## Calculated densities of states near the Fermi level of crystals that contain silicon

The table lists the calculated densities of states near the Fermi level of 14 crystals that contain silicon, obtained at the WC level with GPAW 26.7.0. The calculations started from structures that had already been relaxed with PBE. The column of mean atomic masses derived from the formulas, not from the calculations.

```
crystal                DOS within 0.2 eV of the Fermi level (states/eV per atom)  mean atomic mass (u)
ZrTiW2Si4 (Pm)                                                             0.667                  77.4
Ni2Ir2SiGe (P3m1)                                                          0.592                 100.4
ZnSiAsP (R3m)                                                              0.261                  49.8
TiSi2 (Fddd)                                                               0.377                  34.7
PtSi (Pnma)                                                                0.244                 111.6
ZrSi (Pnma)                                                                0.264                  59.7
NiIrSi (half-Heusler)                                                      0.879                  93.0
Si2Sn (Imma)                                                               0.134                  58.3
HfTi2TaSi4 (Pmmm)                                                          0.583                  70.9
Pt2SiGe (Pmn2_1)                                                           0.251                 122.7
NiPtIr2Si4 (Pm)                                                            0.198                  93.8
NiPtRu2Si4 (Pm)                                                            0.273                  71.0
NbWSi4 (Cmmm)                                                              0.263                  64.8
Si3GeSnC3 (P3m1)                                                           0.164                  39.0
```

The densities of states near the Fermi level did not follow the mean atomic masses in any evident way. Averaged over the 3 crystals that contain iridium, the density of states near the Fermi level came to 0.556 states/eV per atom. For the others it was 0.316 states/eV per atom. Similar mean atomic masses did not mean similar densities of states near the Fermi level: NiIrSi and NiPtIr2Si4 had 93.0 u and 93.8 u, but 0.879 states/eV per atom and 0.198 states/eV per atom. The density of states near the Fermi level ranged from 0.134 states/eV per atom for Si2Sn to 0.879 states/eV per atom for NiIrSi.